We calculated band gap, density, mean nearest-neighbour distance and effective electron mass for 6 crystals that contain zirconium with PBE+rVV10L, using VASP 6.6.1, and put the results in the table below.

| crystal | structure | band gap (eV) | density (g/cm³) | mean nearest-neighbour distance (Å) | electron mass (mₑ) |
|---|---|---|---|---|---|
| ZrO2 | fluorite | 3.315 | 6.15 | 2.2106 | 0.81 |
| SrZrBr2O2 | P4mm | 2.112 | 4.91 | 2.5033 | 0.97 |
| Zr3GeO8 | C2/m | 2.171 | 5.41 | 1.9982 | 0.61 |
| ZrPbBr2O2 | P4mm | 1.835 | 6.48 | 2.5089 | 1.28 |
| ZrHfSiGeO8 | I-4m2 | 4.655 | 6.04 | 1.7698 | 1.47 |
| ZrCdBr2O2 | P4mm | 1.368 | 5.58 | 2.4470 | 0.42 |

The largest band gap in the table belongs to ZrHfSiGeO8, at 4.655 eV, and the smallest to ZrCdBr2O2, at 1.368 eV. Band gap and mean nearest-neighbour distance mostly pull in opposite directions in this table. One exception is ZrO2 against Zr3GeO8: ZrO2 has the larger band gap (3.315 eV versus 2.171 eV), but its mean nearest-neighbour distance is larger, 2.2106 Å versus 1.9982 Å. Take the 3 crystals that contain bromine: mean band gap 1.772 eV. The others: mean band gap 3.380 eV.